## Crystals that contain niobium: minimum optical phonon frequency and refractive index

This brief covers 9 crystals that contain niobium. Their minimum optical phonon frequency and refractive index, as listed in the table, were calculated with LDA in VASP. The mean atomic mass column follows from the formulas and is not an outcome of the calculations.

```
crystal,min. optical phonon at Γ (cm⁻¹),long-wavelength refractive index,mean atomic mass (u)
NbAlO4 (Cmmm),58.4,2.27,30.6
TaNbB2O8 (I-4m2),143.6,2.35,35.3
Li2NbBiO6 (R3),125.7,2.37,41.2
LiNbO3 (R3c),153.2,2.37,29.6
K2TaNbO6 (Fm-3m),-29.8,2.44,44.8
KNbO3 (P4mm),-92.0,2.45,36.0
LuNbO4 (P-4m2),-161.1,2.57,55.3
YNbO4 (P-4m2),-182.8,2.59,41.0
ScNbO4 (P-4m2),-129.5,2.62,33.6
```

The table shows refractive index and minimum optical phonon frequency moving in opposite directions: where the refractive index is higher, the minimum optical phonon frequency is mostly lower. The tendency does not hold for LiNbO3 compared with NbAlO4. Although the refractive index of LiNbO3 is higher, 2.37 as opposed to 2.27, its minimum optical phonon frequency of 153.2 cm⁻¹ is higher than the 58.4 cm⁻¹ of NbAlO4. The refractive index ranges from 2.27 for NbAlO4 to 2.62 for ScNbO4. The phonon frequencies are tabulated with imaginary values shown as negative numbers. Any negative entry therefore signals that the structure, as given, is not stable.